Point defects in crystals that contain cadmium: defect formation energy and maximum gap near the Fermi level

Below are 8 point defects in crystals that contain cadmium with their defect formation energy and maximum gap near the Fermi level. Each value was computed in VASP at the r2SCAN level.

```
crystal      crystal structure                                               defect  defect formation energy (eV)  max. gap near the Fermi level (eV)
MgCdSe2                   P3m1                  Se-on-Mg antisite, cell of 36 atoms                          4.75                                 1.4
MgCd3Se2S2                Cmm2           Cd vacancy (site 2 of 2), cell of 31 atoms                          4.31                                 1.6
Cd2WMoO8                    P2            O vacancy (site 1 of 4), cell of 23 atoms                          4.28                                 1.7
Cd3SeS2                   P3m1            S vacancy (site 1 of 2), cell of 53 atoms                          3.16                                 1.5
Cd5Te4Se                   R3m           Te vacancy (site 3 of 4), cell of 29 atoms                          2.89                                 0.9
Zn2CdO3                 P6_3mc  O vacancy (next to 3 Cd and 1 Zn), cell of 47 atoms                          2.21                                 0.5
Cd4SeS3                   P3m1     Se-on-S antisite (site 1 of 3), cell of 32 atoms                          0.13                                 1.3
Zn2Cd3Te3S2                R3m    S-on-Te antisite (next to 4 Cd), cell of 30 atoms                         -0.84                                 0.6
```

The maximum gap near the Fermi level is largest for the O vacancy in Cd2WMoO8 and smallest for the O vacancy in Zn2CdO3. The two values are 1.7 eV and 0.5 eV. A higher defect formation energy usually goes with a larger maximum gap near the Fermi level in this table. Not all pairs follow the trend. The Se-on-Mg antisite in MgCdSe2 has a higher defect formation energy than the O vacancy in Cd2WMoO8 (4.75 eV vs. 4.28 eV). Its maximum gap near the Fermi level is smaller, though: 1.4 eV vs. 1.7 eV. Group 1: the 5 crystals that contain selenium, mean maximum gap near the Fermi level 1.3 eV. Group 2: all others, mean maximum gap near the Fermi level 0.9 eV.